Calculated change in volume per atom and distance to the site's neighbours of bromine-doped crystals

For 15 bromine-doped crystals, the change in volume per atom and distance to the site's neighbours were calculated with r2SCAN in VASP. The results follow.

```
crystal     crystal structure                      defect  change in volume (%)  mean distance to neighbours (Å)
BaI2                    P-62m  Br-doped, cell of 27 atoms                  −1.2                           3.3501
PbTe                rock salt  Br-doped, cell of 32 atoms                   0.2                           3.3406
PtTe2               CdI2 type  Br-doped, cell of 27 atoms                   0.3                           2.8638
CaCl2                    Pnnm  Br-doped, cell of 24 atoms                   0.7                           2.8700
Si                    diamond  Br-doped, cell of 54 atoms                   0.8                           2.6943
Cs2NaLaCl6              Fm-3m  Br-doped, cell of 30 atoms                   1.0                           2.8829
AlCdBiTe                  R3m  Br-doped, cell of 28 atoms                   1.2                           2.9383
ZnCdSe2                  P3m1  Br-doped, cell of 36 atoms                   1.6                           2.8098
GaSb              zinc blende  Br-doped, cell of 32 atoms                   1.8                           2.8102
RuS2                     Pa-3  Br-doped, cell of 24 atoms                   2.0                           2.4826
HfSnS4                   Imma  Br-doped, cell of 24 atoms                   2.5                           2.8840
InAgS2                 Pna2_1  Br-doped, cell of 32 atoms                   2.7                           2.9031
ThN                 rock salt  Br-doped, cell of 32 atoms                   2.8                           2.8054
SrO                 rock salt  Br-doped, cell of 32 atoms                   4.2                           2.8535
LiNbO2               P6_3/mmc  Br-doped, cell of 32 atoms                  30.3                           2.9819
```

Within this set, the change in volume per atom does not follow the distance to the site's neighbours in any recognizable way.